Calculations with PBE+D3(BJ) in VASP gave the outward shift of the neighbours and maximum shift of a host atom of 16 point defects in crystals that contain hafnium. The table shows the results.

```
crystal,crystal structure,defect,mean outward shift of neighbours (Å),max. shift of a host atom (Å)
HfTiSe4,P-3m1,"Ti-on-Hf antisite, cell of 24 atoms",-0.1,0.07
HfSnSe2S2,P3m1,"Sn vacancy, cell of 23 atoms",-0.2,1.16
HfTiPtSe6,P3m1,"Ti vacancy, cell of 35 atoms",0.0,0.18
ZrHfI2N2,R3m,"N vacancy (next to 1 Hf and 3 Zr), cell of 23 atoms",0.0,0.08
ZrHfSeS3,Pm,"S vacancy (site 3 of 3), cell of 23 atoms",0.3,0.35
HfMoS4,P-6m2,"Mo-on-Hf antisite, cell of 24 atoms",-0.1,0.09
ZrHf3Se8,P2/m,"Hf vacancy (site 1 of 3), cell of 23 atoms",-0.1,0.12
ZrHf3SeS7,Cm,"S vacancy (site 7 of 7), cell of 23 atoms",0.1,0.09
HfPtSe2S2,Pm,"Pt-on-Hf antisite, cell of 24 atoms",-0.1,0.29
Hf2TeSe2S,P3m1,"S-on-Hf antisite (next to 3 Se and 3 Te), cell of 24 atoms",0.0,0.16
ZrHf2Se5S,P3m1,"S vacancy, cell of 35 atoms",0.1,0.08
HfNCl,Pmmn,"N vacancy, cell of 23 atoms",0.0,0.10
ZrHfSe4,P-3m1,"Zr vacancy, cell of 23 atoms",-0.1,0.07
Hf3SeS5,P31m,"Hf vacancy, cell of 26 atoms",0.1,0.63
HfTaSe2S2,Pm,"S vacancy (next to 1 Hf and 2 Ta), cell of 23 atoms",0.4,0.45
ZrHfSe2S2,P-3m1,"Zr-on-Hf antisite, cell of 24 atoms",0.0,0.02
```

There is no clear trend between the maximum shift of a host atom and the outward shift of the neighbours among these crystals. The maximum shift of a host atom is largest for the Sn vacancy in HfSnSe2S2, at 1.16 Å. It is smallest for the Zr-on-Hf antisite in ZrHfSe2S2, at 0.02 Å.